I calculated the band gap and lattice parameter a for 14 crystals of space group R-3m that contain sulfur with rev-vdW-DF2, using Quantum ESPRESSO, and put the results in the table below.

```
crystal   band gap (eV)   a (Å)
GaS                 1.3  3.6128
InPbS               0.0  3.7620
Bi2Sb2S3            0.0  4.1406
Pb2SeS              0.4  4.2883
TaS2                0.0  3.3498
WS2                 0.0  3.1759
SnS2                0.8  3.6885
La2Te2S             0.9  4.4565
TiS2                0.0  3.3898
BS                  2.0  3.0550
NbS2                0.0  3.3503
AlSiS               0.9  3.7141
Bi2S3               0.6  4.0329
GeSb2S4             0.0  3.4808
```

The band gap and the lattice parameter a don't appear to be related in any obvious way here.